### Density and mean nearest-neighbour distance of crystals that contain tellurium

The density and mean nearest-neighbour distance given here for 12 crystals that contain tellurium are calculated values (PET-MAD-S 1.6, UPET 0.3.1). Mean atomic masses were computed from the formula of each crystal and are not results of the calculations.

\begin{tabular}{lrrrr}
\hline
crystal & structure & density (g/cm³) & mean nearest-neighbour distance (Å) & mean atomic mass (u) \\
\hline
BiSbTe2Se & Imm2 & 7.090 & 3.0371 & 132.98 \\
GaInTeS2 & Cc & 4.336 & 2.4001 & 75.25 \\
Y4P2Te3 & P-43m & 4.079 & 2.9080 & 88.93 \\
Mg5TeS4 & I-4m2 & 2.547 & 2.4955 & 37.74 \\
LiIn2CuTe4 & I-4 & 5.340 & 2.6658 & 101.32 \\
Ga7Te10 & R32 & 5.333 & 2.6052 & 103.77 \\
MgCd2Te2Se & P3m1 & 5.005 & 2.7345 & 97.22 \\
MgPdTe4 & P2\_1/c & 6.464 & 2.7961 & 106.85 \\
AgTe & zinc blende & 6.386 & 2.7091 & 117.73 \\
Zn4Hg2Te3Se3 & P3m1 & 6.389 & 2.5511 & 106.87 \\
Cd4TeS3 & Cm & 5.069 & 2.5829 & 84.18 \\
SnPb4Te4Se & Imm2 & 7.605 & 3.1832 & 153.69 \\
\hline
\end{tabular}

With 3.1832 Å, the mean nearest-neighbour distance of SnPb4Te4Se is the largest in the set. With 2.4001 Å, that of GaInTeS2 is the smallest. In general, the mean nearest-neighbour distance is larger where the mean atomic mass is higher. Compared with Y4P2Te3, Zn4Hg2Te3Se3 has a higher mean atomic mass (106.87 u against 88.93 u) and nevertheless a smaller mean nearest-neighbour distance (2.5511 Å against 2.9080 Å).